Exercise on point defects in crystals that contain oxygen: change in volume per atom, substitution energy and gap between filled and empty levels

We start from 10 point defects in crystals that contain oxygen. For each of them the table gives the change in volume per atom, substitution energy and gap between filled and empty levels, calculated at the r2SCAN level with the unnamed code.

| crystal | crystal structure | defect | change in volume (%) | substitution energy (eV) | gap between filled and empty levels (eV) |
|---|---|---|---|---|---|
| ZnSb2O4 | P4_2/mbc | Al-doped, cell of 28 atoms | -4.9 | -2.77 | 0.00 |
| MgO | rock salt | Rh-doped, cell of 54 atoms | 0.8 | 5.88 | 1.06 |
| InBiO3 | R3c | Tl-doped, cell of 40 atoms | 1.0 | 2.76 | 2.95 |
| Y2O3 | Ia-3 | Pb-doped, cell of 40 atoms | 0.8 | 7.73 | 0.35 |
| CaWO4 | I4_1/a | Ba-doped, cell of 24 atoms | 7.3 | 0.66 | 4.73 |
| MgGeO3 | R-3 | Zn-doped, cell of 40 atoms | 0.2 | 2.91 | 4.46 |
| Pt2Bi2O7 | Fd-3m | As-doped, cell of 44 atoms | -0.3 | 0.64 | 0.91 |
| Si3GeO8 | Cmmm | Al-doped, cell of 48 atoms | -0.3 | -2.38 | 0.00 |
| LiNb3O8 | Cmcm | Pb-doped, cell of 48 atoms | -3.4 | 2.36 | 0.00 |
| SrO2 | Cmcm | Y-doped, cell of 36 atoms | -1.6 | -1.93 | 1.55 |

Compare the change in volume per atom with the gap between filled and empty levels: where one is larger, the other is usually larger too. The tendency does not hold for Pb-doped Y2O3 and Y-doped SrO2. The change in volume per atom of Pb-doped Y2O3 is larger, 0.8 % against -1.6 %, but its gap between filled and empty levels, 0.35 eV, is smaller than that of Y-doped SrO2, 1.55 eV.

We treat the defects as neutral, and the defect energies are given for exchange of atoms with the pure elements.